## Band gap and effective electron mass across crystals of three elements, computed values

This report covers 7 crystals of three elements. Their band gap and effective electron mass were obtained from LDA calculations carried out with Quantum ESPRESSO. Before these calculations, the structures had already been relaxed with PBE. We list the mean atomic mass as well, but it is fixed by the formula and not computed in these runs.

| crystal | mean atomic mass (u) | band gap (eV) | electron mass (mₑ) |
|---|---|---|---|
| Pb2SeS (Pmm2) | 131.36 | 0.352 | 0.11 |
| TaBiSe4 (I4_1/a) | 117.64 | 0.439 | 0.61 |
| Rb2PdCl6 (Fm-3m) | 54.45 | 1.180 | 0.79 |
| Cs3NbO8 (I-42m) | 51.64 | 2.758 | 1.68 |
| SrZrO3 (I4/mcm) | 45.37 | 3.552 | 0.68 |
| Rb3NbO8 (I-42m) | 39.78 | 2.720 | 1.96 |
| B6P5N (P31m) | 19.48 | 0.863 | 0.34 |

Among these crystals, Pb2SeS has the smallest effective electron mass, 0.11 mₑ, while Rb3NbO8 has the largest effective electron mass, 1.96 mₑ. Most crystals with a larger effective electron mass also show a larger band gap, but this holds as a tendency rather than a rule. An example that breaks the trend is Rb3NbO8, which has a larger effective electron mass than SrZrO3 (1.96 mₑ and 0.68 mₑ) but a band gap that is smaller (2.720 eV and 3.552 eV). If we split the table into the 3 crystals that contain oxygen and the rest, the mean effective electron mass comes out at 1.44 mₑ and 0.46 mₑ respectively.